# Calculated effective hole mass, effective electron mass and volume per atom for crystals of space group Pm

The effective hole mass, effective electron mass and volume per atom in this table come from PBE+D3(BJ) calculations in SIESTA and cover 8 crystals of space group Pm.

| crystal | hole mass (mₑ) | electron mass (mₑ) | volume per atom (Å³) |
|---|---|---|---|
| Ga8As3P5 | 0.18 | 0.2 | 21.578 |
| Mg2ZnHgTe3Se | 0.23 | 0.1 | 30.291 |
| Mg2Zn2Te3Se | 0.32 | 0.1 | 28.874 |
| Zn5CdHg2S8 | 0.39 | 0.1 | 21.401 |
| Zn5Cd2HgS8 | 0.43 | 0.2 | 21.358 |
| MgZn2CdO4 | 0.56 | 0.2 | 13.145 |
| Al4As3P | 0.32 | 0.3 | 22.488 |
| Zn5Cd3S8 | 0.46 | 0.2 | 21.312 |

Of all entries, Mg2ZnHgTe3Se has the largest volume per atom, at 30.291 Å³, and MgZn2CdO4 has the smallest, at 13.145 Å³. As a rule, the larger the effective hole mass, the smaller the volume per atom, although the trend is not strict. Mg2Zn2Te3Se does not fit the trend. Compared with Ga8As3P5, its effective hole mass is larger (0.32 mₑ against 0.18 mₑ), while its volume per atom is larger (28.874 Å³ against 21.578 Å³). Mean volume per atom: 19.304 Å³ for the 4 crystals that contain cadmium, 25.808 Å³ for all others. Calculations of this kind don't show whether all of these crystals can be made. Some of them exist only on paper.